# Crystals that contain selenium: formation energy, density and net spin moment per atom

Here are 6 crystals that contain selenium. The columns show formation energy, density and net spin moment per atom. These are calculated values. The method is PBEsol, and the program is the unnamed code.

```
crystal     structure  formation energy (eV/atom)  density (g/cm³)  net moment per atom (μB)
MnCoSeS           R3m                       -0.27             6.43                     0.258
Ba2TiMnSe6      P-3m1                       -1.32             5.85                     0.279
BaFe2Se3         Pnma                       -0.80             5.93                     0.933
TaVSe5           I4mm                       -0.17             4.12                     0.014
VAgSe2           R-3m                       -0.33             6.95                     0.501
CrFeSe2         P-3m1                       -0.22             6.87                     0.002
```

Among these crystals, VAgSe2 has the highest density. TaVSe5 has the lowest one. Sort the crystals by net spin moment per atom. The density then shows no clear order.